## Density of states near the Fermi level and mean nearest-neighbour distance of crystals of space group P-62m

For 17 crystals of space group P-62m, we compute the density of states near the Fermi level and mean nearest-neighbour distance with PBE, using VASP, and collect the results in the table below.

```
crystal     DOS within 0.2 eV of the Fermi level (states/eV per atom)  mean nearest-neighbour distance (Å)
NiReP                                                            0.54                                2.282
TiCrP                                                            0.55                                2.404
Ti3P2S3                                                          0.29                                2.443
NbMnSi                                                           0.70                                2.460
NbCrSi                                                           0.55                                2.480
ZrFeP                                                            0.51                                2.488
Ti6Si2B                                                          0.66                                2.503
Au6Si2B                                                          0.28                                2.504
PdMoGe                                                           0.87                                2.513
Ti3V3Si2Ge                                                       1.01                                2.538
NbReSi                                                           0.70                                2.544
Ta6Si2B                                                          1.00                                2.556
NbMoSi                                                           0.41                                2.570
MnPdAs                                                           0.45                                2.571
NbWSi                                                            0.38                                2.574
CaAgGe                                                           0.55                                2.870
Zr6Ga2Ag                                                         1.06                                2.885
```

At 1.06 states/eV per atom, the density of states near the Fermi level of Zr6Ga2Ag is the highest density of states near the Fermi level in the table. The lowest density of states near the Fermi level belongs to Au6Si2B, with 0.28 states/eV per atom. For this set of crystals, knowing the mean nearest-neighbour distance tells us little about the density of states near the Fermi level.